# Results for crystals with the rutile structure: lattice parameter c, elastic constant C33, bulk modulus and elastic constant C13

Calculations with PET-MAD-S 1.6 in UPET give the lattice parameter c, elastic constant C33, bulk modulus and elastic constant C13 for each of the 9 crystals with the rutile structure in the table.

| crystal | c (Å) | C33 (GPa) | bulk modulus (GPa) | C13 (GPa) |
|---|---|---|---|---|
| CuH2 | 2.48 | 278 | 96.52 | 89 |
| HfO2 | 3.23 | 461 | 223.47 | 156 |
| WO2 | 2.69 | 494 | 275.66 | 127 |
| RuO2 | 3.11 | 515 | 244.42 | 173 |
| NbO2 | 2.91 | 308 | 226.01 | 171 |
| TiO2 | 2.95 | 478 | 216.49 | 151 |
| SiO2 | 2.67 | 723 | 288.95 | 187 |
| MgH2 | 3.01 | 129 | 51.46 | 31 |
| GeO2 | 2.87 | 560 | 237.48 | 169 |

The highest bulk modulus belongs to SiO2, at 288.95 GPa. The lowest bulk modulus belongs to MgH2, at 51.46 GPa. The elastic constant C33 mostly follows the bulk modulus: crystals with a higher bulk modulus generally show a higher elastic constant C33. Compare WO2 with GeO2: the bulk modulus is higher for WO2 (275.66 GPa) than for GeO2 (237.48 GPa), while the elastic constant C33 of WO2 (494 GPa) is lower than that of GeO2 (560 GPa). This is an exception to the tendency. Another case is NbO2 against TiO2. With 226.01 GPa, NbO2 has a higher bulk modulus than TiO2, which has 216.49 GPa. Even so, the elastic constant C33 of NbO2, 308 GPa, is lower than that of TiO2, 478 GPa.